### Table: volume per atom, density and band gap of crystals of space group R3m

Calculated volume per atom, density and band gap for 11 crystals of space group R3m are tabulated here. Method: revPBE+D3(BJ), program: CP2K. The atomic mass column is taken from the formula and was not calculated.

| crystal | volume per atom (Å³) | density (g/cm³) | mean atomic mass (u) | band gap (eV) |
|---|---|---|---|---|
| K4ZnAsP | 34.511 | 2.252 | 46.81 | 1.1 |
| Cs4ZnAsP | 45.636 | 3.654 | 100.42 | 0.9 |
| ZnCdTe2 | 30.919 | 5.814 | 108.25 | 0.8 |
| Rb4ZnAsP | 39.791 | 3.059 | 73.31 | 0.8 |
| Al6GaSb2As5 | 24.005 | 4.199 | 60.70 | 0.5 |
| Cd3Hg2SeS4 | 25.957 | 6.049 | 94.56 | 0.2 |
| LiGaSe2 | 22.214 | 4.384 | 58.65 | 0.1 |
| AlB6P7 | 12.124 | 3.020 | 22.05 | 0.0 |
| CdHgSeS | 27.058 | 6.506 | 106.01 | 0.0 |
| Ga4InSb3P2 | 26.140 | 5.215 | 82.09 | 0.0 |
| LiGaTe2 | 27.961 | 4.927 | 82.97 | 0.0 |

- The density spans 2.252 g/cm³ (K4ZnAsP) to 6.506 g/cm³ (CdHgSeS).
- The mean atomic mass and the density tend to rise together, with some exceptions.
- Cs4ZnAsP and Ga4InSb3P2 run against this: Cs4ZnAsP has the higher mean atomic mass (100.42 u against 82.09 u), yet its density is lower, 3.654 g/cm³ against 5.215 g/cm³.
- Volume per atom: 45.636 Å³ for Cs4ZnAsP, 26.140 Å³ for Ga4InSb3P2. This alone explains why Cs4ZnAsP is the less dense crystal even with heavier atoms, since density is mean atomic mass over volume per atom.
- LiGaSe2 and Rb4ZnAsP give one more exception. Although the mean atomic mass of Rb4ZnAsP is higher (73.31 u compared with 58.65 u), the density of Rb4ZnAsP is lower: 3.059 g/cm³ compared with 4.384 g/cm³ for LiGaSe2.
- Rb4ZnAsP is less dense than LiGaSe2 despite heavier atoms. The cause is the volume per atom, 39.791 Å³ for Rb4ZnAsP and 22.214 Å³ for LiGaSe2, as density depends only on mass and volume per atom.
- The 3 crystals that contain cadmium have a mean density of 6.123 g/cm³. The others average 3.839 g/cm³.
- Along K4ZnAsP 2.252 g/cm³, Rb4ZnAsP 3.059 g/cm³, Cs4ZnAsP 3.654 g/cm³, one element moves down its group and the density rises at each step.

revPBE+D3(BJ) usually gives band gaps below the measured values.